Each of the 10 crystals of space group Pm-3m that contain sulfur in the table was calculated with PBEsol in Quantum ESPRESSO, and the rows give the resulting bulk modulus and shear modulus.

```
crystal    bulk modulus (GPa)  shear modulus (GPa)
Ca4SO3                   89.5                 63.3
Mg3ZnS4                  80.2                 54.0
Mg3ZnSeS3                77.7                 50.4
ScPb3S4                  65.9                 27.9
Pb4TeS3                  56.0                 30.1
Ba3MgS4                  49.5                 27.2
Na8SO3                   40.6                 23.4
Li8Se3S                  36.7                 28.4
Na8Se3S                  26.1                 15.9
K8Se3S                   18.6                  9.1
```

The bulk modulus spans from 18.6 GPa for K8Se3S to 89.5 GPa for Ca4SO3. Crystals with a higher bulk modulus tend to have a higher shear modulus as well. The tendency does not hold for Ba3MgS4 compared with Li8Se3S. With 49.5 GPa its bulk modulus is higher than the 36.7 GPa of Li8Se3S, while its shear modulus of 27.2 GPa is lower than 28.4 GPa. The bulk modulus decreases step by step in the series Li8Se3S 36.7 GPa, Na8Se3S 26.1 GPa, K8Se3S 18.6 GPa, in which one element descends through its group. If only the 4 crystals that contain selenium are taken, the mean bulk modulus is 39.8 GPa. For the crystals that remain it is 63.6 GPa.